For 14 crystals of space group P2, I calculated the mean nearest-neighbour distance, density and formation energy with PBE, using the unnamed plane-wave code. The values are collected below. The mean atomic mass requires no calculation beyond the formula itself.

\begin{tabular}{lrrrr}
\hline
crystal & mean nearest-neighbour distance (Å) & density (g/cm³) & formation energy (eV/atom) & mean atomic mass (u) \\
\hline
NiCu3Ir4 & 2.583 & 15.9 & 0.1114 & 127.28 \\
Co2NiCu3Ir2 & 2.554 & 12.6 & 0.1055 & 93.95 \\
GeBiSbTe4 & 2.887 & 6.3 & -0.0595 & 130.54 \\
GeSnBi2Sb2Te8 & 2.937 & 6.3 & -0.0881 & 133.83 \\
SnBiSbTe4 & 2.969 & 6.3 & -0.1219 & 137.12 \\
NbAl4Mo & 2.658 & 5.1 & -0.1510 & 49.46 \\
Al2Ga2SbAs2P & 2.471 & 4.2 & -0.3429 & 62.00 \\
TiVSi2Ge2 & 2.545 & 5.8 & -0.3622 & 50.04 \\
TiTaNbSi6 & 2.575 & 6.2 & -0.5453 & 54.47 \\
Na5In3O4 & 2.149 & 3.7 & -1.0081 & 43.62 \\
GeSnO4 & 1.825 & 4.4 & -1.4527 & 42.56 \\
Si2GeSn3O12 & 1.752 & 4.2 & -1.8397 & 37.61 \\
Sc2TaNbO8 & 1.959 & 5.7 & -3.1313 & 40.98 \\
ZrHfTi2O8 & 1.961 & 5.2 & -3.2230 & 41.12 \\
\hline
\end{tabular}

- At the upper end of the density values is NiCu3Ir4 with 15.9 g/cm³. At the lower end is Na5In3O4 with 3.7 g/cm³.
- On the whole, the density follows the formation energy: where the formation energy is higher, the density is usually higher too.
- One departure from the trend: Al2Ga2SbAs2P has a higher formation energy than Sc2TaNbO8 (−0.3429 eV/atom versus −3.1313 eV/atom), while its density is lower (4.2 g/cm³ versus 5.7 g/cm³).
- The same departure from the tendency appears for Na5In3O4 and ZrHfTi2O8. Although Na5In3O4 has the higher formation energy of the two (−1.0081 eV/atom versus −3.2230 eV/atom), its density is lower: 3.7 g/cm³ against 5.2 g/cm³.
- A mean density of 4.6 g/cm³ is found for the 5 crystals that contain oxygen, compared with 7.6 g/cm³ for the remainder.